A table of effective electron mass, effective hole mass and volume per atom for crystals of space group Pm-3m

The table below lists the effective electron mass, effective hole mass and volume per atom of 9 crystals of space group Pm-3m, all calculated with PBE in Quantum ESPRESSO 7.5.

\begin{tabular}{lrrr}
\hline
crystal & electron mass (mₑ) & hole mass (mₑ) & volume per atom (Å³) \\
\hline
Ca3BiN & 0.15 & 0.117 & 23.66 \\
Ca3PCl3 & 0.47 & 0.456 & 26.56 \\
Sr4SeS3 & 0.42 & 0.503 & 28.63 \\
NaLi3I4 & 0.29 & 0.729 & 29.43 \\
BaSr3O4 & 0.52 & 0.893 & 18.75 \\
Ba3SrO4 & 0.51 & 0.979 & 20.85 \\
Li4BrCl3 & 0.44 & 1.319 & 18.10 \\
Na4H3Cl & 0.49 & 1.407 & 17.83 \\
Li4HCl3 & 0.54 & 1.623 & 15.63 \\
\hline
\end{tabular}

Li4HCl3 has the smallest volume per atom in the set, 15.63 Å³, while that of NaLi3I4 is the largest, at 29.43 Å³. As a rule, though not without exceptions, the effective hole mass is smaller where the volume per atom is larger. One pair that goes against it is NaLi3I4 and Ca3BiN. Although NaLi3I4 has the larger volume per atom, 29.43 Å³ compared with 23.66 Å³, its effective hole mass of 0.729 mₑ is larger than the 0.117 mₑ of Ca3BiN. Those that contain chlorine, 4 in all, reach a mean volume per atom of 19.53 Å³, while the remaining crystals average 24.26 Å³.

Densities from PBE are usually slightly too low, because the calculated volumes are slightly larger than measured.